This screening covers 8 point defects in crystals that contain cadmium. For each crystal, the defect formation energy and maximum shift of a host atom were computed at the PET-OMAD-S+D3(BJ) level using UPET.

\begin{tabular}{lrrrr}
\hline
crystal & crystal structure & defect & defect formation energy (eV) & max. shift of a host atom (Å) \\
\hline
CdSe & zinc blende & Cd interstitial, cell of 33 atoms & 3.015 & 0.2 \\
Zn2CdSe3 & P6\_3mc & Zn vacancy (site 1 of 2), cell of 47 atoms & 2.793 & 0.3 \\
ZnCd3HgSe5 & Cm & Zn vacancy, cell of 39 atoms & 2.750 & 0.4 \\
CdTe & wurtzite & Te vacancy, cell of 35 atoms & 2.417 & 0.9 \\
ZnCdSeS & P3m1 & Cd interstitial, +1\% biaxial strain in the (0001) plane, cell of 37 atoms & 2.011 & 0.2 \\
Zn3CdSe2S2 & Cm & Se interstitial, +2.4\% biaxial strain in the (11-20) plane, cell of 33 atoms & 1.438 & 1.7 \\
MgCd3Te2Se2 & Pm & Te interstitial, cell of 33 atoms & 1.426 & 1.5 \\
Cd2TeS & P-4m2 & S interstitial, cell of 33 atoms & 0.556 & 1.1 \\
\hline
\end{tabular}

There is an inverse tendency between maximum shift of a host atom and defect formation energy. Crystals with a larger maximum shift of a host atom mostly show a lower defect formation energy. An example against the trend is the Zn vacancy in ZnCd3HgSe5. Its maximum shift of a host atom of 0.4 Å exceeds the 0.2 Å of the Cd interstitial in ZnCdSeS. Its defect formation energy of 2.750 eV is nonetheless higher than that of the Cd interstitial in ZnCdSeS, which is 2.011 eV. The mean maximum shift of a host atom is 1.2 Å for the 3 crystals that contain tellurium. It is 0.6 Å for all other crystals listed. Only neutral defects are included. Their energies assume that atoms are exchanged with the pure elements.